The table lists the density and volume per atom of 11 crystals with the fluorite structure, as calculated with PBEsol in VASP 6.6.1. The mean atomic mass given in the table is derived from the formula, not from the calculations.

| crystal | density (g/cm³) | volume per atom (Å³) | mean atomic mass (u) |
|---|---|---|---|
| BeH2 | 1.2 | 5.0 | 3.68 |
| LiO2 | 2.7 | 7.8 | 12.98 |
| RhO2 | 7.9 | 9.5 | 44.97 |
| LuH2 | 9.6 | 10.2 | 59.00 |
| AgO2 | 7.1 | 10.8 | 46.62 |
| SbH2 | 5.8 | 11.7 | 41.26 |
| WS2 | 8.4 | 16.3 | 82.65 |
| SnS2 | 4.7 | 21.7 | 60.94 |
| CaCl2 | 2.5 | 24.3 | 36.99 |
| YSe2 | 5.3 | 25.7 | 82.28 |
| PbTe2 | 7.4 | 34.7 | 154.13 |

Among the crystals listed, PbTe2 has the largest volume per atom, at 34.7 Å³, and BeH2 the smallest, at 5.0 Å³. The mean atomic mass is mostly higher where the volume per atom is larger. An exception is formed by CaCl2 and LuH2: the volume per atom of CaCl2 (24.3 Å³) is larger than that of LuH2 (10.2 Å³), yet its mean atomic mass (36.99 u) is lower than that of LuH2 (59.00 u).